Below are 6 crystals of space group Cmmm with their density and mean nearest-neighbour distance. The values come from SevenNet-l3i5+D3(BJ) calculations run in SevenNet 0.13.0. Unlike the other columns, the mean atomic mass needs no calculation. The formula fixes it.

```
crystal	density (g/cm³)	mean atomic mass (u)	mean nearest-neighbour distance (Å)
ScTaO4	6.68	48.3	2.007
TiSiO4	4.23	23.3	1.826
Ti3SiO8	4.22	25.0	1.863
TiSnO4	5.56	38.4	1.992
SiGeSn2O8	6.16	38.8	1.869
TiGeO4	5.08	30.7	1.917
```

ScTaO4 has the largest mean nearest-neighbour distance in the table, 2.007 Å. The smallest mean nearest-neighbour distance belongs to TiSiO4, at 1.826 Å. As a rule here, the mean nearest-neighbour distance is larger in crystals whose mean atomic mass is higher. Not every crystal fits. SiGeSn2O8 has the higher mean atomic mass (38.8 u, against 38.4 u for TiSnO4) but the smaller mean nearest-neighbour distance (1.869 Å, against 1.992 Å). The mean nearest-neighbour distance grows steadily along TiSiO4 1.826 Å, TiGeO4 1.917 Å, TiSnO4 1.992 Å, where one element moves down its group.